### Calculated degree of spin polarisation near the Fermi level and net spin moment per atom of crystals of four elements

Values of degree of spin polarisation near the Fermi level and net spin moment per atom for 13 crystals of four elements are given below. They were calculated with SIESTA at the LDA level. The geometries used here come from a prior r2SCAN relaxation.

| crystal | structure | degree of spin polarisation (%) | net moment per atom (μB) |
|---|---|---|---|
| Sr2CrSnO6 | Fm-3m | 100.00 | 0.20 |
| Sr2TiCrO6 | Fm-3m | 99.70 | 0.20 |
| Hf2ZnCuO6 | R3 | 99.01 | 0.10 |
| Sr2CrPbO6 | Fm-3m | 98.51 | 0.20 |
| TiCoCu2Se4 | I-42m | 90.18 | 0.37 |
| CoNiPd4Sn2 | Pmmm | 79.34 | 0.15 |
| Hf2Cr3CN4 | R-3m | 50.52 | 0.77 |
| TaFePb2O6 | P4/mmm | 48.79 | 0.38 |
| HfFe2PbO6 | R32 | 42.93 | 0.72 |
| Ba2TiVO6 | P4/mmm | 36.12 | 0.06 |
| Al2Ni2Cu3Pt3 | Pm | 29.88 | 0.07 |
| Nb2CrCN2 | Imm2 | 21.86 | 0.34 |
| ZrTi2VN4 | C2/m | 3.45 | 0.08 |

Knowing the net spin moment per atom of a crystal here says little about its degree of spin polarisation near the Fermi level. The largest net spin moment per atom is found for Hf2Cr3CN4, with 0.77 μB. The smallest is found for Ba2TiVO6, with 0.06 μB.